The following table contains calculated onset of strong absorption, extinction coefficient at 193 nm, refractive index at 193 nm and band gap for 7 crystals that contain oxygen. All calculations used TASK and were run in VASP. The atomic positions and cell parameters used were those obtained from a previous r2SCAN relaxation.

| crystal | structure | onset of absorption above 10 per μm (eV) | extinction coefficient at 193 nm | refractive index at 193 nm | band gap (eV) |
|---|---|---|---|---|---|
| W3MoO12 | I4mm | 2.453 | 1.126 | 1.277 | 1.0 |
| Mn3WO6 | R-3 | 1.946 | 0.927 | 1.653 | 1.6 |
| TiO2 | Pbca | 3.788 | 1.083 | 1.882 | 3.2 |
| HfSnPb2O6 | P4/mmm | 4.849 | 1.345 | 2.208 | 3.8 |
| ZrSnPb2O6 | P4/mmm | 4.814 | 1.252 | 2.328 | 3.7 |
| LaSeO | Cmce | 2.980 | 0.846 | 2.454 | 1.2 |
| Ba2ZrHfO6 | P4/mmm | 5.602 | 0.554 | 2.491 | 4.5 |

On the whole, the band gap tends to be larger where the onset of strong absorption is higher. The trend does not hold for W3MoO12 and Mn3WO6. The onset of strong absorption is higher for W3MoO12 (2.453 eV) than for Mn3WO6 (1.946 eV), but the band gap of W3MoO12, 1.0 eV, is smaller than the 1.6 eV of Mn3WO6. The values of band gap span the interval between 1.0 eV, for W3MoO12, and 4.5 eV, for Ba2ZrHfO6.